Calculated density, maximum zone-centre phonon frequency without LO shift and mean nearest-neighbour distance of crystals of three elements

The 11 crystals of three elements below are listed with their density, maximum zone-centre phonon frequency without LO shift and mean nearest-neighbour distance, computed by PBEsol+U in SIESTA.

| crystal | density (g/cm³) | max. phonon at Γ, no LO shift (cm⁻¹) | mean nearest-neighbour distance (Å) |
|---|---|---|---|
| InCuSe2 (P6_3/mmc) | 5.32 | 327.9 | 2.39 |
| CuInS2 (P6_3/mmc) | 4.45 | 442.5 | 2.26 |
| KNiF3 (cubic perovskite) | 4.01 | 465.3 | 2.17 |
| Li2MnO2 (P-3m1) | 3.58 | 572.4 | 2.02 |
| NaCoF4 (Cmmm) | 3.42 | 584.4 | 1.96 |
| Cu2PbO2 (I4_1/amd) | 8.32 | 594.9 | 1.98 |
| MgTiO3 (R3m) | 3.42 | 703.7 | 1.90 |
| ZrGeO4 (I-4m2) | 4.96 | 717.7 | 1.95 |
| SnSiO4 (Cmmm) | 5.79 | 826.6 | 1.84 |
| TiSiO4 (Cmmm) | 4.20 | 854.5 | 1.83 |
| TaSbO5 (Pmmm) | 6.46 | 955.3 | 1.95 |

Extremes of maximum zone-centre phonon frequency without LO shift: maximum 955.3 cm⁻¹ (TaSbO5), minimum 327.9 cm⁻¹ (InCuSe2). The table shows a broad inverse relation between maximum zone-centre phonon frequency without LO shift and mean nearest-neighbour distance: a higher maximum zone-centre phonon frequency without LO shift usually accompanies a smaller mean nearest-neighbour distance. An exception is TaSbO5: its maximum zone-centre phonon frequency without LO shift is higher than that of SnSiO4 (955.3 cm⁻¹ against 826.6 cm⁻¹), yet its mean nearest-neighbour distance is larger (1.95 Å against 1.84 Å). Averaged over the 7 crystals that contain oxygen, the maximum zone-centre phonon frequency without LO shift is 746.4 cm⁻¹. The average over the others is 455.0 cm⁻¹.